We calculated the formation energy, volume per atom and density of 14 crystals of space group C2/m that contain selenium with PET-OMat-S+D3(BJ), using UPET. The results are listed below. The column for mean atomic mass comes from the formula, not from the calculations.

| crystal | formation energy (eV/atom) | volume per atom (Å³) | density (g/cm³) | mean atomic mass (u) |
|---|---|---|---|---|
| RbKLa2Se4 | -1.83 | 32.39 | 4.603 | 89.78 |
| Hf3Se2S4 | -1.58 | 22.55 | 6.724 | 91.29 |
| ZrHfSe4 | -1.34 | 24.32 | 6.664 | 97.60 |
| ZrHf3Se8 | -1.34 | 24.29 | 7.169 | 104.87 |
| GaIn2Se3 | -0.48 | 25.48 | 5.825 | 89.38 |
| Bi4Se5S | -0.41 | 27.81 | 7.541 | 126.28 |
| Bi2TeSeS | -0.38 | 29.14 | 7.484 | 131.32 |
| BiSeS | -0.36 | 24.66 | 7.181 | 106.67 |
| Bi2TeSe2 | -0.35 | 30.11 | 7.760 | 140.70 |
| BiSbTe2Se | -0.25 | 30.75 | 7.181 | 132.98 |
| Sb2TeSe2 | -0.24 | 28.20 | 6.231 | 105.81 |
| Sb2Se3 | -0.24 | 26.74 | 5.966 | 96.09 |
| As2Se3 | -0.13 | 23.23 | 5.530 | 77.35 |
| PSeS | -0.02 | 21.24 | 3.700 | 47.34 |

Crystals with a higher density mostly have a higher mean atomic mass as well. The tendency does not hold for Hf3Se2S4 and Sb2TeSe2. Although Hf3Se2S4 has a higher density (6.724 g/cm³ against 6.231 g/cm³), its mean atomic mass of 91.29 u is lower than the 105.81 u of Sb2TeSe2.

Density is mean atomic mass over volume per atom. The atoms of Sb2TeSe2 are heavier than those of Hf3Se2S4, but the volume per atom of 28.20 Å³ against 22.55 Å³ is larger by more, so Sb2TeSe2 is less dense. The mean density is 7.429 g/cm³ among the 5 crystals that contain bismuth and 5.824 g/cm³ among the rest.